# Calculated lattice parameter c, band gap and lattice parameter b of crystals of space group P2/m that contain fluorine

The table below covers 8 crystals of space group P2/m that contain fluorine. For each one it gives the lattice parameter c, band gap and lattice parameter b as I computed them with PBE in VASP.

| crystal | c (Å) | band gap (eV) | b (Å) |
|---|---|---|---|
| ZnCo3F8 | 9.4724 | 0.51 | 3.22 |
| BaSnF6 | 7.6744 | 1.00 | 3.81 |
| BaTiF6 | 7.5330 | 1.43 | 3.65 |
| Li6BrF5 | 7.3053 | 3.19 | 3.05 |
| BaSiF6 | 7.0937 | 1.83 | 3.56 |
| LaLuF6 | 7.0086 | 6.46 | 4.05 |
| LaScF6 | 6.8450 | 4.80 | 4.01 |
| NaLiSc2F8 | 6.4562 | 5.96 | 3.76 |

Of all the entries, LaLuF6 comes out with the largest band gap (6.46 eV), while the smallest band gap belongs to ZnCo3F8 (0.51 eV). Crystals with a larger lattice parameter c mostly have a smaller band gap, though not in every case. One case that doesn't fit is Li6BrF5 compared with BaSiF6. The lattice parameter c of Li6BrF5 is 7.3053 Å and that of BaSiF6 is 7.0937 Å, but the band gap of Li6BrF5 (3.19 eV) is larger than the 1.83 eV of BaSiF6. With a lattice parameter c of 7.0937 Å for BaSiF6 and 7.0086 Å for LaLuF6, the two are close, yet the band gap comes out at 1.83 eV and 6.46 eV. Taking only the 3 crystals that contain barium, the average band gap is 1.42 eV. The remaining crystals average 4.18 eV. Measured band gaps are usually larger than those from PBE.